Films that contain indium: surface energy, band gap and mean nearest-neighbour distance

Using the unnamed code with PBEsol, the surface energy, band gap and mean nearest-neighbour distance were calculated for 16 films that contain indium. The table shows the results.

```json
[
  {"crystal": "GaInF6(11-20)", "crystal structure": "R-3", "film": "5.2 Å", "surface energy (J/m²)": 0.681, "band gap (eV)": 3.85, "mean nearest-neighbour distance (Å)": 1.86},
  {"crystal": "ScAl2InO6(010)", "crystal structure": "P2_1/c", "film": "7.7 Å", "surface energy (J/m²)": 1.207, "band gap (eV)": 2.38, "mean nearest-neighbour distance (Å)": 1.81},
  {"crystal": "In2Ag3BiO6(010)", "crystal structure": "C2/m", "film": "15.3 Å", "surface energy (J/m²)": 0.830, "band gap (eV)": 1.52, "mean nearest-neighbour distance (Å)": 2.09},
  {"crystal": "ScAlIn2N4(010)", "crystal structure": "Cm", "film": "8.5 Å", "surface energy (J/m²)": 1.550, "band gap (eV)": 1.20, "mean nearest-neighbour distance (Å)": 1.97},
  {"crystal": "Al2In2PN3(010)", "crystal structure": "Cm", "film": "7.0 Å", "surface energy (J/m²)": 1.033, "band gap (eV)": 1.07, "mean nearest-neighbour distance (Å)": 1.96},
  {"crystal": "YScInN3(110)", "crystal structure": "I4mm", "film": "7.0 Å", "surface energy (J/m²)": 0.999, "band gap (eV)": 0.87, "mean nearest-neighbour distance (Å)": 2.23},
  {"crystal": "Ga2InAs3(100)", "crystal structure": "Imm2", "film": "10.2 Å", "surface energy (J/m²)": 0.619, "band gap (eV)": 0.74, "mean nearest-neighbour distance (Å)": 2.47},
  {"crystal": "Al2Ga3InSb6(10-10)", "crystal structure": "P31m", "film": "13.1 Å", "surface energy (J/m²)": 0.511, "band gap (eV)": 0.72, "mean nearest-neighbour distance (Å)": 2.65},
  {"crystal": "GaInSbAs(11-20)", "crystal structure": "P3m1", "film": "6.4 Å", "surface energy (J/m²)": 0.501, "band gap (eV)": 0.65, "mean nearest-neighbour distance (Å)": 2.53},
  {"crystal": "In4Ni(110)", "crystal structure": "Ccce", "film": "10.9 Å", "surface energy (J/m²)": 0.774, "band gap (eV)": 0.00, "mean nearest-neighbour distance (Å)": 2.55},
  {"crystal": "In5Ag2(001)", "crystal structure": "C2/m", "film": "14.2 Å", "surface energy (J/m²)": 0.522, "band gap (eV)": 0.00, "mean nearest-neighbour distance (Å)": 2.92},
  {"crystal": "InBi(101)", "crystal structure": "P4/nmm", "film": "13.8 Å", "surface energy (J/m²)": 0.387, "band gap (eV)": 0.00, "mean nearest-neighbour distance (Å)": 3.09},
  {"crystal": "In2Ir(110)", "crystal structure": "antifluorite", "film": "8.9 Å", "surface energy (J/m²)": 1.107, "band gap (eV)": 0.00, "mean nearest-neighbour distance (Å)": 2.69},
  {"crystal": "ScIn3C3(11-20)", "crystal structure": "P-6m2", "film": "3.8 Å", "surface energy (J/m²)": 0.476, "band gap (eV)": 0.00, "mean nearest-neighbour distance (Å)": 2.18},
  {"crystal": "In2AgAuO4(11-20)", "crystal structure": "P-6m2", "film": "8.2 Å", "surface energy (J/m²)": 0.936, "band gap (eV)": 0.00, "mean nearest-neighbour distance (Å)": 2.06},
  {"crystal": "InTlBi2(100)", "crystal structure": "Pmma", "film": "9.7 Å", "surface energy (J/m²)": 0.365, "band gap (eV)": 0.00, "mean nearest-neighbour distance (Å)": 3.22}
]
```

On the whole, the band gap is smaller where the mean nearest-neighbour distance is larger. Against this tendency, Al2Ga3InSb6(10-10) has a larger mean nearest-neighbour distance than ScIn3C3(11-20) (2.65 Å against 2.18 Å) and still a larger band gap (0.72 eV against 0.00 eV).